# Table of distance to the site's neighbours and change in volume per atom for point defects in crystals that contain chromium

The table below contains 9 point defects in crystals that contain chromium, together with their distance to the site's neighbours and change in volume per atom as calculated in Quantum ESPRESSO with PBEsol.

```
crystal	crystal structure	defect	mean distance to neighbours (Å)	change in volume (%)
Li2CrF6	P4_2/mnm	Fe-doped, cell of 36 atoms	1.870	0.3
CrF2	P2_1/c	12.5% O, −1.2% biaxial strain in the (100) plane	1.904	-7.8
CrGaO3	R3c	25% Ge	1.961	1.6
CrFeO3	R32	Ti-doped, cell of 40 atoms	1.983	0.8
NbCrMo2N4	P-6m2	Fe-doped, cell of 32 atoms	2.103	0.8
NaCrO2	R-3m	S-doped, cell of 28 atoms	2.273	5.1
Mn2CrO4	C2/c	Cl-doped, cell of 28 atoms	2.401	4.0
Cr	bcc	6.25% Ti	2.483	1.9
VCr	CsCl type	Pt-doped, cell of 32 atoms	2.563	1.0
```

On the whole, a larger distance to the site's neighbours goes together with a larger change in volume per atom in this table. The tendency does not hold for every pair. For Pt-doped VCr, the distance to the site's neighbours is larger than for S-doped NaCrO2 (2.563 Å and 2.273 Å), but the change in volume per atom is smaller (1.0 % and 5.1 %). The distance to the site's neighbours is largest for Pt-doped VCr, at 2.563 Å, and smallest for Fe-doped Li2CrF6, at 1.870 Å.